# Results for crystals of space group Cmcm: volume per atom, formation energy and maximum atomic spin moment

Using VASP 6.6.1 with PBE+U, we obtained the volume per atom, formation energy and maximum atomic spin moment of 21 crystals of space group Cmcm, listed in the table below.

```
crystal     volume per atom (Å³)  formation energy (eV/atom)  max. spin moment of an atom (μB)
CrAg4O4                    14.95                       -0.74                              1.95
MnAl2F9                    13.63                       -3.48                              3.80
Tl2CoO4                    14.70                       -1.07                              2.65
EuY2ReC7                   13.07                        0.47                              6.76
CsLiVO3                    17.40                       -2.36                              1.05
VNiO3F2                    12.31                       -1.99                              1.87
GdAu3Pb6                   28.67                       -0.04                              7.10
BaScVO4                    13.87                       -2.87                              1.79
La2EuZnNi3                 21.37                       -0.28                              6.74
CaLaNiO4                   12.67                       -2.69                              1.37
Mn2CrIn3O9                 12.32                       -2.01                              4.17
Gd2Ga9Ir3                  17.15                       -0.65                              6.92
EuReC2                     16.04                        0.11                              6.67
Gd3GaCo3                   19.52                       -0.28                              7.01
GaIn2Co3O9                 11.41                       -1.60                              2.97
GdRu2GeB                   16.42                       -0.47                              6.91
Rb3VPtO4                   20.31                       -1.65                              1.78
Rb2MnOF4                   18.82                       -2.60                              2.82
VCu2OF4                    13.51                       -2.09                              1.91
LaGdHg4Rh2                 23.20                       -0.39                              6.92
Ca2Mn2CdO7                 11.61                       -2.27                              3.16
```

GdAu3Pb6 reaches the largest maximum atomic spin moment in the table (7.10 μB), while CsLiVO3 has the smallest (1.05 μB). In most pairs of crystals, the one with the larger maximum atomic spin moment also has the higher formation energy. Compare MnAl2F9 and Rb3VPtO4: the maximum atomic spin moment is 3.80 μB for MnAl2F9 and 1.78 μB for Rb3VPtO4, while the formation energy is -3.48 eV/atom and -1.65 eV/atom. Against the tendency, the formation energy of MnAl2F9 is lower. Likewise, Mn2CrIn3O9 has a larger maximum atomic spin moment than CrAg4O4 (4.17 μB against 1.95 μB), and still its formation energy is lower: -2.01 eV/atom for Mn2CrIn3O9, -0.74 eV/atom for CrAg4O4. Crystals that contain oxygen (12 in the table) reach a mean maximum atomic spin moment of 2.29 μB, compared with 6.54 μB for the rest.